The values in the table were not taken from experiment but calculated with optB88-vdW in SIESTA: they gave the band gap, density and mean nearest-neighbour distance of 13 crystals of space group I4mm.

| crystal | band gap (eV) | density (g/cm³) | mean nearest-neighbour distance (Å) |
|---|---|---|---|
| LaIrGe3 | 0.0 | 8.81 | 2.63 |
| LaRuGe3 | 0.0 | 7.37 | 2.60 |
| Ba3TaRhO7 | 0.0 | 7.33 | 2.18 |
| CdCu2SnO4 | 0.0 | 6.93 | 2.09 |
| Ba3RhSbO7 | 0.0 | 6.63 | 2.22 |
| Ba3NbRhO7 | 0.0 | 6.56 | 2.19 |
| Ba3VRhO7 | 0.0 | 6.49 | 2.15 |
| WMoO5 | 0.0 | 4.76 | 1.88 |
| TaSbO5 | 1.2 | 4.74 | 1.91 |
| TaNbO5 | 1.2 | 4.37 | 1.92 |
| ZrWO5 | 1.3 | 4.24 | 1.88 |
| TiWO5 | 0.7 | 4.19 | 1.86 |
| NbMoO5 | 0.0 | 3.44 | 1.88 |

- The largest mean nearest-neighbour distance in the table belonged to LaIrGe3, at 2.63 Å, while TiWO5 had the smallest mean nearest-neighbour distance, at 1.86 Å.
- Crystals with a higher density mostly had a larger mean nearest-neighbour distance as well, though the tendency was not strict.
- For Ba3TaRhO7 compared with Ba3RhSbO7, the tendency was reversed. The density was 7.33 g/cm³ against 6.63 g/cm³, while the mean nearest-neighbour distance was 2.18 Å against 2.22 Å, so Ba3TaRhO7 had the higher density and still the smaller mean nearest-neighbour distance.
- Along the series Ba3VRhO7 2.15 Å, Ba3NbRhO7 2.19 Å, Ba3TaRhO7 2.18 Å, where one element moved down its group, the mean nearest-neighbour distance showed no steady trend.